### Crystals that contain titanium: elastic constant C11 and maximum zone-centre phonon frequency without LO shift

We calculated the elastic constant C11 and maximum zone-centre phonon frequency without LO shift for 7 crystals that contain titanium, using rVV10 in the unnamed plane-wave code, and collected the results in the table that follows.

| crystal | structure | C11 (GPa) | max. phonon at Γ, no LO shift (cm⁻¹) |
|---|---|---|---|
| Ti3WTe8 | P-6m2 | 88.80 | 264 |
| TiMoTe4 | P-6m2 | 90.71 | 269 |
| TiMo3Te8 | P-6m2 | 94.03 | 270 |
| TiMo3Se8 | P-6m2 | 146.85 | 323 |
| Ti2Te2C | I4/mmm | 172.99 | 529 |
| TiMo3S8 | P-6m2 | 187.71 | 436 |
| Ti2Se2C | I4/mmm | 217.29 | 512 |

The elastic constant C11 and the maximum zone-centre phonon frequency without LO shift go the same way on the whole, in that the higher the one, the higher the other, as a rule rather than without fail. Compare TiMo3S8 with Ti2Te2C. The elastic constant C11 is higher for TiMo3S8 (187.71 GPa against 172.99 GPa), but the maximum zone-centre phonon frequency without LO shift of TiMo3S8 is lower (436 cm⁻¹ against 529 cm⁻¹). If you run down the column, Ti2Te2C has the highest maximum zone-centre phonon frequency without LO shift at 529 cm⁻¹, and Ti3WTe8 has the lowest at 264 cm⁻¹. In TiMo3S8 436 cm⁻¹, TiMo3Se8 323 cm⁻¹, TiMo3Te8 270 cm⁻¹, one element steps down its group while the rest stay put, and each step lowers the maximum zone-centre phonon frequency without LO shift. Of the crystals here, 4 contain molybdenum. Their mean maximum zone-centre phonon frequency without LO shift is 324 cm⁻¹, against 435 cm⁻¹ for the others.